### Calculated density, elastic constant C11, Young's modulus and elastic constant C12 of crystals that contain nickel

Here we give the density, elastic constant C11, Young's modulus and elastic constant C12 of 9 crystals that contain nickel. The values come from MACE-MPA-0 calculations in MACE.

| crystal | structure | density (g/cm³) | C11 (GPa) | Young's modulus (GPa) | C12 (GPa) |
|---|---|---|---|---|---|
| Ni3IrSi8 | P4/mmm | 5.866 | 226.37 | 126 | 128.3 |
| GdY3Ni4Sb4 | P-43m | 7.303 | 183.51 | 139 | 53.0 |
| AlNiCu2 | P3m1 | 7.162 | 189.28 | 139 | 109.0 |
| Fe2Co3Ni | P3m1 | 8.452 | 275.39 | 146 | 107.0 |
| AlGa8Ni6 | R-3 | 7.337 | 206.55 | 172 | 80.0 |
| Fe2NiPt | I4/mmm | 11.848 | 239.05 | 205 | 153.4 |
| Fe4Co3Ni | P4/mmm | 8.144 | 351.76 | 229 | 72.1 |
| FeNi4Ir2Ge | P4/mmm | 12.554 | 353.72 | 235 | 139.1 |
| CoNiB2 | P4/mmm | 7.538 | 531.86 | 356 | 274.7 |

The table shows a trend. When the Young's modulus is higher, the density is mostly higher too. Fe2NiPt and CoNiB2 are a counterexample. With 356 GPa against 205 GPa, CoNiB2 has the higher Young's modulus. But its density is lower: 7.538 g/cm³, against 11.848 g/cm³ for Fe2NiPt. Of the crystals here, 4 contain iron. For them the mean density is 10.250 g/cm³, against 7.041 g/cm³ for the others.